Crystals that contain carbon and their mean nearest-neighbour distance, density, formation energy and Fermi velocity

Here are 8 crystals that contain carbon, and for each one we've got the mean nearest-neighbour distance, density, formation energy and Fermi velocity, computed with rev-vdW-DF2 using CP2K 2026.2.

| crystal | structure | mean nearest-neighbour distance (Å) | density (g/cm³) | formation energy (eV/atom) | mean Fermi velocity (×10⁵ m/s) |
|---|---|---|---|---|---|
| ZrC | rock salt | 2.3447 | 6.65 | -1.003 | 5.658 |
| SiSnPbC | R3m | 2.2779 | 7.33 | 0.226 | 8.037 |
| TaNbCN | Cm | 2.2297 | 11.14 | -0.880 | 3.516 |
| HfSiSnC | R3m | 2.2291 | 7.91 | 0.270 | 3.598 |
| SnGeSiC | R3m | 2.1679 | 5.29 | 0.213 | 7.986 |
| SiC | WC type | 2.0947 | 3.64 | 1.124 | 10.848 |
| VMoC | P3m1 | 2.0580 | 7.52 | -0.358 | 4.573 |
| TiTaC2 | R3m | 2.0536 | 7.76 | -0.275 | 4.959 |

The highest density in the table belongs to TaNbCN, at 11.14 g/cm³, and the lowest to SiC, at 3.64 g/cm³. Fermi velocity and density mostly pull in opposite directions in this table. SiSnPbC and ZrC don't follow the trend. The Fermi velocity of SiSnPbC is 8.037 ×10⁵ m/s, that of ZrC 5.658 ×10⁵ m/s, yet SiSnPbC has the higher density: 7.33 g/cm³ against 6.65 g/cm³. Of the crystals listed, 4 contain silicon. Their density averages 6.04 g/cm³, against 8.27 g/cm³ for the remaining ones.